Calculation setup: HSE06, code unnamed. The table gives bulk modulus, Fermi velocity and mean nearest-neighbour distance for 13 crystals of space group P4/mmm.

\begin{tabular}{lrrr}
\hline
crystal & bulk modulus (GPa) & mean Fermi velocity (×10⁵ m/s) & mean nearest-neighbour distance (Å) \\
\hline
NbNi2Rh & 246.89 & 4.12 & 2.595 \\
In2Co & 102.85 & 7.98 & 2.649 \\
TiAlPt2 & 212.32 & 5.46 & 2.667 \\
In2Ni & 89.23 & 9.16 & 2.670 \\
Ru2WMo & 326.13 & 6.68 & 2.714 \\
Ti2GaMo & 154.21 & 4.79 & 2.716 \\
InCu2Au & 114.63 & 13.18 & 2.755 \\
TiAl & 122.32 & 5.44 & 2.813 \\
NbAu3 & 165.11 & 7.34 & 2.888 \\
InAg2Au & 94.46 & 14.26 & 2.924 \\
La2CuPd & 60.20 & 4.85 & 3.185 \\
La2CuAu & 58.33 & 6.43 & 3.227 \\
La2CuAg & 50.39 & 5.78 & 3.231 \\
\hline
\end{tabular}

In most cases, the crystal with the larger mean nearest-neighbour distance has the lower bulk modulus. The tendency breaks for NbAu3 and In2Ni. Although the mean nearest-neighbour distance of NbAu3 (2.888 Å) is larger than that of In2Ni (2.670 Å), the bulk modulus of NbAu3 (165.11 GPa) is higher than that of In2Ni (89.23 GPa). The mean nearest-neighbour distance of TiAlPt2 (2.667 Å) is close to that of In2Ni (2.670 Å). Their bulk modulus values, 212.32 GPa and 89.23 GPa, are not. The bulk modulus of Ru2WMo is the highest in the set (326.13 GPa), and that of La2CuAg is the lowest (50.39 GPa).